Table of crystals of space group R-3m with their bulk modulus, volume per atom and density

Here are 7 crystals of space group R-3m with their bulk modulus, volume per atom and density. The values come from LDA calculations run in SIESTA. Mean atomic mass is just worked out from the formula, so it isn't a computed result like the other columns. Keep in mind that LDA tends to underestimate volumes a little, which makes the densities slightly too high.

| crystal | bulk modulus (GPa) | mean atomic mass (u) | volume per atom (Å³) | density (g/cm³) |
|---|---|---|---|---|
| In2S3 | 47.0 | 65.2 | 21.2 | 5.12 |
| GaS | 37.3 | 50.9 | 20.9 | 4.05 |
| Sn2TeSe | 55.1 | 111.0 | 28.4 | 6.49 |
| PbSnS2 | 65.0 | 97.5 | 24.5 | 6.62 |
| As | 59.8 | 74.9 | 21.3 | 5.83 |
| InAuSe2 | 86.4 | 117.4 | 21.6 | 9.01 |
| MgPbSe2 | 63.1 | 97.4 | 24.1 | 6.70 |

Of all the crystals listed, InAuSe2 has the highest bulk modulus and GaS the lowest bulk modulus: 86.4 GPa and 37.3 GPa, respectively. There is a general tendency for the density to be higher where the bulk modulus is higher, with some exceptions. A case that breaks the pattern is PbSnS2. Its bulk modulus is higher than that of MgPbSe2 (65.0 GPa vs. 63.1 GPa), and still its density is lower, 6.62 g/cm³ against 6.70 g/cm³ for MgPbSe2. Split the table by whether the crystals contain sulfur: the 3 that do average 49.8 GPa in bulk modulus, the others 66.1 GPa.